The change in volume per atom and distance to the site's neighbours of zinc-doped crystals

The table below lists the change in volume per atom and distance to the site's neighbours of 11 zinc-doped crystals, as calculated with PET-OMat-S in UPET 0.3.1.

| crystal | crystal structure | defect | change in volume (%) | mean distance to neighbours (Å) |
|---|---|---|---|---|
| LuAlGa2O6 | R3 | Zn-doped, cell of 40 atoms | 2.27 | 2.120 |
| LiO | P6_3/mmc | Zn-doped, cell of 72 atoms | 0.57 | 2.135 |
| Ba2TaAlO6 | P4/mmm | Zn-doped, cell of 40 atoms | 2.40 | 2.197 |
| AlGa2P3 | P3m1 | Zn-doped, cell of 48 atoms | 0.01 | 2.374 |
| Ga5As4P | R3m | Zn-doped, cell of 30 atoms | -0.32 | 2.437 |
| InTlCu2Se4 | I-4 | Zn-doped, cell of 32 atoms | 1.31 | 2.505 |
| FeCoB | Fmmm | Zn-doped, cell of 36 atoms | 0.68 | 2.518 |
| Li2MnCoAs2 | P-4m2 | Zn-doped, cell of 24 atoms | -0.52 | 2.732 |
| AgPt3 | Cu3Au type | Zn-doped, cell of 32 atoms | -0.67 | 2.787 |
| Ti | hcp | Zn-doped, cell of 36 atoms | -0.48 | 2.888 |
| Ag3Sn | Pmmn | Zn-doped, cell of 32 atoms | -0.11 | 2.995 |

The largest distance to the site's neighbours in the table belongs to Zn-doped Ag3Sn, at 2.995 Å, and the smallest to Zn-doped LuAlGa2O6, at 2.120 Å. On the whole, the distance to the site's neighbours is smaller where the change in volume per atom is larger, though the tendency is not without exceptions. Not every pair fits, however. For Zn-doped Ag3Sn and Zn-doped Li2MnCoAs2 the change in volume per atom is -0.11 % and -0.52 %, and the distance to the site's neighbours is 2.995 Å and 2.732 Å, so the larger change in volume per atom here goes with the larger distance to the site's neighbours. Likewise, Zn-doped InTlCu2Se4 and Zn-doped LiO do not follow the pattern. The change in volume per atom of Zn-doped InTlCu2Se4 is larger than that of Zn-doped LiO (1.31 % and 0.57 % respectively), whereas its distance to the site's neighbours is larger (2.505 Å against 2.135 Å). If we separate the 3 crystals that contain oxygen from the rest, we find a mean distance to the site's neighbours of 2.151 Å for them and of 2.655 Å for the others.